Calculated change in volume per atom and maximum gap near the Fermi level of point defects in crystals that contain carbon

For 7 point defects in crystals that contain carbon, the change in volume per atom and maximum gap near the Fermi level were calculated with LDA in CP2K and are given in the table.

| crystal | crystal structure | defect | change in volume (%) | max. gap near the Fermi level (eV) |
|---|---|---|---|---|
| LaCO | C2/m | Y-doped, cell of 24 atoms | -2.517 | 2.759 |
| HgCN2 | P2_1/c | Zn-doped, cell of 32 atoms | -1.880 | 1.769 |
| GeSiC2 | P-4m2 | Bi-doped, cell of 32 atoms | 2.952 | 1.443 |
| Si4SnC5 | P3m1 | In-doped, cell of 40 atoms | -0.038 | 0.880 |
| SiC | R3m | 14.3% N | -1.194 | 0.798 |
| C | R-3m | 12.5% B | 0.826 | 0.651 |
| Si6Ge5C | Cm | 20% P | -3.209 | 0.241 |

Sorting by the change in volume per atom gives no clear order in the maximum gap near the Fermi level. Of all entries, Bi-doped GeSiC2 has the largest change in volume per atom (2.952 %) and Si6Ge5C with 20% P the smallest change in volume per atom (-3.209 %).